For 8 crystals that contain bismuth, unnamed-code calculations at the r2SCAN+SOC level give the density, Fermi velocity and mean nearest-neighbour distance shown below. The column of mean atomic mass follows directly from each formula.

| crystal | structure | density (g/cm³) | mean atomic mass (u) | mean Fermi velocity (×10⁵ m/s) | mean nearest-neighbour distance (Å) |
|---|---|---|---|---|---|
| NiBi | NiAs type | 11.53 | 134 | 5.33 | 2.670 |
| InBiS2 | P-6m2 | 5.60 | 97 | 4.00 | 2.722 |
| AgPtBi2 | P-3m1 | 12.17 | 180 | 6.11 | 2.854 |
| ScBi | rock salt | 7.81 | 127 | 6.15 | 3.000 |
| Li2HgBi | F-43m | 7.69 | 106 | 4.25 | 3.097 |
| LiBi | P4/mmm | 7.44 | 108 | 10.79 | 3.185 |
| NaBi | P4/mmm | 6.71 | 116 | 9.59 | 3.421 |
| PbBi | P4/mmm | 10.78 | 208 | 10.06 | 3.530 |

The Fermi velocity is highest for LiBi, at 10.79 ×10⁵ m/s, and lowest for InBiS2, at 4.00 ×10⁵ m/s. By and large, the crystals with the larger mean nearest-neighbour distance are also those with the higher Fermi velocity. Against this tendency, the mean nearest-neighbour distance of Li2HgBi exceeds that of AgPtBi2 (3.097 Å against 2.854 Å), while its Fermi velocity is lower: 4.25 ×10⁵ m/s against 6.11 ×10⁵ m/s.